**Comparing maximum atomic spin moment and substitution energy across point defects in crystals that contain oxygen**

The table below lists the maximum atomic spin moment and substitution energy of 10 point defects in crystals that contain oxygen, all calculated with HSE06 in the unnamed plane-wave code.

| crystal | crystal structure | defect | max. spin moment of an atom (μB) | substitution energy (eV) |
|---|---|---|---|---|
| SrCa4O5 | C2/m | P-doped, cell of 30 atoms | 0.6 | 7.091 |
| TiO2 | I4_1/amd | Na-doped, cell of 54 atoms | 0.3 | 9.912 |
| Ca2SnO4 | Pbam | V-doped, cell of 28 atoms | 0.9 | −2.589 |
| In2Si2O7 | C2/m | Hg-doped, cell of 33 atoms | 0.3 | 5.436 |
| Nb2O5 | C2/c | Ge-doped, cell of 28 atoms | 0.8 | 6.556 |
| SrSc2O4 | Cmcm | Pb-doped, cell of 42 atoms | 0.2 | 8.245 |
| BiFeO3 | R3c | Ta-doped, cell of 40 atoms | 4.1 | −3.002 |
| SnO2 | Pbcn | Ag-doped, cell of 24 atoms | 0.4 | 7.866 |
| MnFe2O4 | spinel | Pt-doped, cell of 28 atoms | 4.3 | 3.495 |
| In2O3 | R-3c | Cu-doped, cell of 30 atoms | 1.1 | 3.966 |

Crystals with a higher substitution energy mostly have a smaller maximum atomic spin moment. This does not hold for P-doped SrCa4O5 and Hg-doped In2Si2O7, though: the substitution energy of P-doped SrCa4O5 is higher (7.091 eV compared with 5.436 eV), yet its maximum atomic spin moment is larger than that of Hg-doped In2Si2O7 (0.6 μB compared with 0.3 μB). Pt-doped MnFe2O4 comes out with the largest maximum atomic spin moment in the table, 4.3 μB, while Pb-doped SrSc2O4 has the smallest, 0.2 μB. We consider neutral defects only, with energies taken relative to the pure elements as the source and sink of atoms.